# Computed density of states near the Fermi level and work function of films with (11-20) faces that contain phosphorus

We calculate the density of states near the Fermi level and work function of 9 films with (11-20) faces that contain phosphorus with PBE, using SIESTA, and collect the results in the table below. We first relax all structures with PBEsol and then run the calculations on them.

| crystal | crystal structure | film | DOS within 0.2 eV of the Fermi level (states/eV per atom) | work function (eV) |
|---|---|---|---|---|
| CaMn2P2(11-20) | P-3m1 | 3.7 Å | 0.567 | 3.4 |
| ZrMoP2(11-20) | P-6m2 | 9.9 Å | 0.611 | 3.7 |
| TaNbP2(11-20) | P-6m2 | 6.6 Å | 0.571 | 3.8 |
| ScP(11-20) | P6_3/mmc | 9.2 Å | 0.283 | 3.9 |
| TiWPC(11-20) | R3m | 7.8 Å | 0.575 | 4.0 |
| Ta2BP(11-20) | R-3m | 8.3 Å | 0.542 | 4.2 |
| MoP(11-20) | WC type | 6.4 Å | 0.759 | 4.4 |
| WP(11-20) | WC type | 8.0 Å | 0.758 | 4.5 |
| Ni2AsP(11-20) | P-6m2 | 7.0 Å | 0.434 | 4.9 |

Comparing the density of states near the Fermi level with the work function, we see no consistent pattern. MoP(11-20) has the highest density of states near the Fermi level in the table (0.759 states/eV per atom), and ScP(11-20) has the lowest density of states near the Fermi level (0.283 states/eV per atom).